For 13 crystals that contain selenium, the volume per atom and maximum zone-centre phonon frequency without LO shift were calculated with rev-vdW-DF2 in CP2K 2026.2 and collected in the table below.

| crystal | structure | volume per atom (Å³) | max. phonon at Γ, no LO shift (cm⁻¹) |
|---|---|---|---|
| BaSe3 | Cmcm | 33.97 | 252 |
| HgCdSe2 | P3m1 | 30.26 | 174 |
| SnSe | Cmcm | 28.22 | 156 |
| Sc2Te2Se | R-3m | 27.63 | 256 |
| SnSe2 | CdI2 type | 26.91 | 229 |
| Zr2Se3S | P3m1 | 24.64 | 309 |
| Hf2Se3S | P3m1 | 24.03 | 301 |
| ZrSeS | P3m1 | 24.00 | 306 |
| HfSeS | P2/m | 23.63 | 308 |
| Ti2Se3S | P3m1 | 21.51 | 349 |
| TiPtSe2S2 | P2/m | 20.75 | 318 |
| WSeS | P-6m2 | 19.39 | 420 |
| MoSeS | P-6m2 | 19.30 | 452 |

- The highest maximum zone-centre phonon frequency without LO shift was calculated for MoSeS, at 452 cm⁻¹, and the lowest maximum zone-centre phonon frequency without LO shift for SnSe, at 156 cm⁻¹.
- A larger volume per atom mostly went together with a lower maximum zone-centre phonon frequency without LO shift.
- Not every crystal followed this tendency. BaSe3, with a volume per atom of 33.97 Å³, had a larger volume per atom than SnSe (28.22 Å³), yet its maximum zone-centre phonon frequency without LO shift of 252 cm⁻¹ was higher than the 156 cm⁻¹ of SnSe.
- Down the group, the maximum zone-centre phonon frequency without LO shift fell at every step: Ti2Se3S 349 cm⁻¹, Zr2Se3S 309 cm⁻¹, Hf2Se3S 301 cm⁻¹.
- A mean maximum zone-centre phonon frequency without LO shift of 345 cm⁻¹ was found for the 8 crystals that contain sulfur, compared with 213 cm⁻¹ for the remainder.